# Results for crystals that contain tantalum: mean nearest-neighbour distance and formation energy

Using UPET at the PET-MAD-S 1.6 level, we obtain the mean nearest-neighbour distance and formation energy of 15 crystals that contain tantalum, listed in the table. Unlike the other columns, the mean atomic mass results from the formula alone. These calculations do not show whether all of these crystals can be made, and some of them exist only on paper.

```
crystal,structure,mean nearest-neighbour distance (Å),formation energy (eV/atom),mean atomic mass (u)
Ta3NbN5,Cm,2.1028,-1.283,78.4
TaNbN2,Cm,2.1581,-1.125,75.5
Ta2NbCN2,Pm,2.0888,-0.988,82.5
TaN,zinc blende,2.0477,-0.835,97.5
TaTeS,F-43m,2.5765,-0.803,113.5
LuTa2BiSe8,Cm,2.5480,-0.784,114.8
TaAlRu2,P4/mmm,2.6689,-0.736,102.5
Hf2Ta2WC5,Imm2,2.2285,-0.719,96.3
Ta3V2C5,Immm,2.1568,-0.666,70.5
Ti2TaNbSi8,Pm,2.4903,-0.479,49.5
Ta2V3Si,P6_3/mmc,2.5930,-0.370,90.5
Ta2NbW3C5,P1,2.1698,-0.314,96.9
Ba3Mg2Ta3Sb10,Amm2,2.9516,-0.161,123.4
TaAl5,P-3m1,2.8058,-0.039,52.6
TiTa,CsCl type,2.8313,0.092,114.4
```

Among the crystals, TiTa reaches the highest formation energy with 0.092 eV/atom, while Ta3NbN5 shows the lowest formation energy with −1.283 eV/atom. The table shows a tendency for the formation energy to increase with the mean nearest-neighbour distance.

A case that does not fit is the comparison of TaAlRu2 (mean nearest-neighbour distance 2.6689 Å, formation energy −0.736 eV/atom) with Ta2NbW3C5 (mean nearest-neighbour distance 2.1698 Å, formation energy −0.314 eV/atom), where the larger mean nearest-neighbour distance is accompanied by a lower formation energy. The mean nearest-neighbour distance barely separates TaNbN2 (2.1581 Å) from Ta2NbW3C5 (2.1698 Å), while the formation energy does: −1.125 eV/atom against −0.314 eV/atom. For the 4 crystals that contain nitrogen, the mean formation energy is −1.058 eV/atom, compared with −0.453 eV/atom for the rest.